# Density and mean nearest-neighbour distance of crystals of space group P2: calculated values

The density and mean nearest-neighbour distance of 19 crystals of space group P2 have been calculated with PET-OMAD-S, using UPET 0.3.1. The results are collected in the following table. The mean atomic mass in the table is not a result of the calculations but follows from the formula.

<table>
<tr><th>crystal</th><th>mean atomic mass (u)</th><th>density (g/cm³)</th><th>mean nearest-neighbour distance (Å)</th></tr>
<tr><td>SiGeO4</td><td>27.5</td><td>3.457</td><td>1.66</td></tr>
<tr><td>Na6WSiO8</td><td>29.9</td><td>4.197</td><td>1.96</td></tr>
<tr><td>HfTi3O8</td><td>37.5</td><td>5.881</td><td>1.89</td></tr>
<tr><td>Al2Ga2AsPN2</td><td>40.9</td><td>4.366</td><td>2.08</td></tr>
<tr><td>Zr2HfTiO8</td><td>44.7</td><td>5.562</td><td>2.00</td></tr>
<tr><td>HfSiO4</td><td>45.1</td><td>4.043</td><td>1.71</td></tr>
<tr><td>YScTa2O8</td><td>52.0</td><td>7.178</td><td>1.96</td></tr>
<tr><td>ZnCuW2O8</td><td>52.0</td><td>7.981</td><td>1.88</td></tr>
<tr><td>TaNbIn2O8</td><td>52.6</td><td>7.234</td><td>1.96</td></tr>
<tr><td>ZrTaVSi6</td><td>54.6</td><td>6.327</td><td>2.53</td></tr>
<tr><td>TiTaMoSi6</td><td>54.8</td><td>6.610</td><td>2.53</td></tr>
<tr><td>Ti3WSi5Ge3</td><td>57.1</td><td>6.660</td><td>2.55</td></tr>
<tr><td>TaVSi4</td><td>57.4</td><td>7.083</td><td>2.50</td></tr>
<tr><td>WGePbO6</td><td>62.2</td><td>5.004</td><td>1.80</td></tr>
<tr><td>LaScSi2Ge2</td><td>64.2</td><td>5.291</td><td>2.59</td></tr>
<tr><td>Zr3WSi5Ge3</td><td>68.0</td><td>7.087</td><td>2.64</td></tr>
<tr><td>Hf3WSi5Ge3</td><td>89.8</td><td>9.522</td><td>2.62</td></tr>
<tr><td>GeSn7Sb4</td><td>115.9</td><td>7.244</td><td>2.99</td></tr>
<tr><td>Sn2Sb</td><td>119.7</td><td>7.285</td><td>3.04</td></tr>
</table>

A tendency is seen for the mean atomic mass to rise with the mean nearest-neighbour distance: a larger mean nearest-neighbour distance mostly goes with a higher mean atomic mass. An exception is found in Al2Ga2AsPN2 and WGePbO6: the mean nearest-neighbour distance of Al2Ga2AsPN2 is larger (2.08 Å against 1.80 Å), yet its mean atomic mass is lower (40.9 u against 62.2 u).

The mean nearest-neighbour distance ranges from 1.66 Å for SiGeO4 to 3.04 Å for Sn2Sb. The mean nearest-neighbour distance does not change in one direction along the series Ti3WSi5Ge3 2.55 Å, Zr3WSi5Ge3 2.64 Å, Hf3WSi5Ge3 2.62 Å, in which a single element is replaced by the next one down its group.